# Computed band gap, effective hole mass and volume per atom of crystals that contain selenium

Each row holds one of 16 crystals that contain selenium. The columns give the band gap, effective hole mass and volume per atom, calculated with PBEsol in VASP.

| crystal | structure | band gap (eV) | hole mass (mₑ) | volume per atom (Å³) |
|---|---|---|---|---|
| MgSn2SeS2 | I4/mmm | 0.31 | 0.2 | 22.892 |
| HgPb2Te2Se | P3m1 | 0.55 | 0.2 | 39.298 |
| GeSnSe3S | P1 | 1.31 | 0.4 | 27.875 |
| GaPSe2S2 | C2 | 1.51 | 0.6 | 23.728 |
| FeSe2 | Pnnm | 0.32 | 0.6 | 15.915 |
| Zn6Te4SeS | C2 | 1.03 | 0.2 | 25.411 |
| Mg6Te3Se2S | Pm | 1.85 | 0.7 | 28.784 |
| CdAg2SiSe4 | I-4 | 0.59 | 0.8 | 25.034 |
| Rb2Pt3Se2S2 | Fmm2 | 1.11 | 0.8 | 25.735 |
| Na5AlSe2S2 | P2_1 | 2.32 | 1.7 | 23.481 |
| Zn2Cd4Te5Se | Pmm2 | 0.63 | 0.1 | 31.029 |
| Na4SrSe2I2 | P4/mmm | 2.08 | 0.9 | 34.860 |
| Zn5TeSe4 | I-4m2 | 0.99 | 0.2 | 23.472 |
| MgZn4Se4S | Imm2 | 1.47 | 0.3 | 22.443 |
| La8Se3N4O3 | Pm | 0.87 | 1.2 | 21.622 |
| Zn5Se2S3 | I-4m2 | 1.62 | 0.3 | 20.462 |

In this table, the band gap does not follow the volume per atom in any clear way. Whether all of these crystals can be produced is not settled by these calculations. Some are known only as computed structures.